Calculations with PBE, run in VASP, supplied the distance to the site's neighbours and change in volume per atom of the 16 point defects in crystals that contain oxygen collected in the table below.

| crystal | crystal structure | defect | mean distance to neighbours (Å) | change in volume (%) |
|---|---|---|---|---|
| CuO | P4_2/mmc | 25% N | 1.92 | -1.50 |
| CaSiSnO5 | C2/c | Ge-doped, cell of 32 atoms | 1.94 | -2.99 |
| ZnO | wurtzite | 25% Ga | 2.00 | 3.41 |
| Ba2MgWO6 | Fm-3m | Nb-doped, cell of 40 atoms | 2.01 | 0.75 |
| SnSiO4 | Cmmm | 25% Ga | 2.02 | 3.56 |
| MgZnCdO3 | Cmc2_1 | 8.33% N | 2.08 | 0.16 |
| YAl2BiO6 | R32 | Mg-doped, cell of 40 atoms | 2.11 | -0.82 |
| Al2O3 | R-3c | Zr-doped, cell of 40 atoms | 2.14 | 3.54 |
| SrFeO2 | P4/mmm | 12.5% P | 2.15 | 10.01 |
| SiGeSn2O8 | Imm2 | 25% Bi | 2.17 | 3.60 |
| LaBi2BrO4 | P4/mmm | 25% Sn | 2.18 | -1.57 |
| Mg2AlGa3O8 | Cm | 12.5% F | 2.19 | 6.11 |
| HfSnO4 | Cmmm | Bi-doped, +1.6% biaxial strain in the (100) plane, cell of 24 atoms | 2.24 | 1.55 |
| GaIn3O6 | R3 | 16.7% Ce | 2.34 | 4.23 |
| La5YO9 | P3m1 | 20% Zr | 2.35 | -5.15 |
| K2TaNbO6 | Fm-3m | Cd-doped, cell of 30 atoms | 2.82 | -0.12 |

In this set of crystals, the distance to the site's neighbours does not appear to depend in any clear way on the change in volume per atom. At one end of the range stands SrFeO2 with 12.5% P, whose change in volume per atom of 10.01 % is the largest here. At the other end is La5YO9 with 20% Zr, with -5.15 %.